For 11 crystals of two elements, the table reports the formation energy, density and volume per atom as calculated with PBE in VASP 6.6.1. The formula of each crystal fixes its mean atomic mass, so this column is not a calculated result.

```
crystal,formation energy (eV/atom),density (g/cm³),mean atomic mass (u),volume per atom (Å³)
Co3Pd (Cmmm),0.0945,9.66,70.80,12.173
Bi5As3 (R3m),0.0231,8.30,158.71,31.744
FeSb2 (Fmmm),0.1785,8.15,99.79,20.336
HgTe (P3_221),-0.1057,8.08,164.09,33.733
La5Pb3 (P6_3/mcm),-0.5682,7.69,164.52,35.513
In3Ag (I4/mmm),0.0433,7.67,113.08,24.486
KBi2 (cubic Laves),-0.2903,6.82,152.35,37.075
CoSi (P2_13),-0.6127,6.65,43.51,10.861
LaSi (Cmcm),-0.7574,5.42,83.50,25.572
Si3Ge7 (R3m),0.0180,4.34,59.27,22.655
SbF3 (ReO3 type),-2.2929,3.44,44.69,21.565
```

The volume per atom ranges from 10.861 Å³ for CoSi to 37.075 Å³ for KBi2. The mean atomic mass and the volume per atom mostly rise together: a higher mean atomic mass usually comes with a larger volume per atom. Co3Pd runs against this trend. Its mean atomic mass is higher than that of SbF3 (70.80 u against 44.69 u), yet its volume per atom is smaller (12.173 Å³ against 21.565 Å³).